Below are 17 crystals that contain nickel with their elastic constant C12, shear modulus, density of states near the Fermi level and transverse speed of sound, each calculated with r2SCAN using the unnamed code.

```
crystal       structure  C12 (GPa)  shear modulus (GPa)  DOS within 0.2 eV of the Fermi level (states/eV per atom)  transverse speed of sound (km/s)
NiGe          CsCl type      141.8                10.82                                                        0.5                              1.12
SrNiBr6            R-3m        6.0                 6.85                                                        0.2                              1.27
Cd3Ni        Cu3Au type       82.3                28.73                                                        0.4                              1.75
SrTaNiAs2         I-4m2       62.4                27.00                                                        0.7                              1.88
NiPdSn2           P-3m1      107.6                43.20                                                        0.5                              2.19
LuNi2       cubic Laves      114.2                59.49                                                        0.6                              2.29
NiAgIr2          P4/mmm      214.2                87.92                                                        1.4                              2.32
Ni3Cu3Sn2         P-6m2      119.2                56.94                                                        0.5                              2.45
NiSb          NiAs type      101.7                58.25                                                        0.5                              2.58
NiAgRu2          P4/mmm      209.8                79.60                                                        1.2                              2.66
TiNiWMo           F-43m      188.3                79.81                                                        1.2                              2.69
HfNi2       cubic Laves      137.5                94.27                                                        0.6                              2.79
Ni4W               I4/m      193.1               106.02                                                        0.9                              2.94
Ni2Ir7            P-31m      228.4               184.99                                                        1.2                              3.04
TaAlCoNi           P4mm      155.8               100.47                                                        0.6                              3.07
Ti2Ni3S2           R-3m       89.9                58.43                                                        0.8                              3.14
NbNiSi     half-Heusler      141.0                78.74                                                        0.9                              3.44
```

Of all entries, NbNiSi has the highest transverse speed of sound (3.44 km/s) and NiGe the lowest transverse speed of sound (1.12 km/s). The transverse speed of sound and the shear modulus mostly rise together: a higher transverse speed of sound usually comes with a higher shear modulus. One exception involves Ti2Ni3S2 and NiAgIr2. The transverse speed of sound of Ti2Ni3S2 (3.14 km/s) exceeds that of NiAgIr2 (2.32 km/s), while its shear modulus (58.43 GPa) is lower than that of NiAgIr2 (87.92 GPa). NbNiSi and HfNi2 also break the tendency. The transverse speed of sound of NbNiSi is higher (3.44 km/s against 2.79 km/s), but its shear modulus is lower, at 78.74 GPa against 94.27 GPa. Compare Ni2Ir7 and TaAlCoNi. Their transverse speeds of sound almost agree, 3.04 km/s against 3.07 km/s, but their shear moduli differ clearly, 184.99 GPa against 100.47 GPa.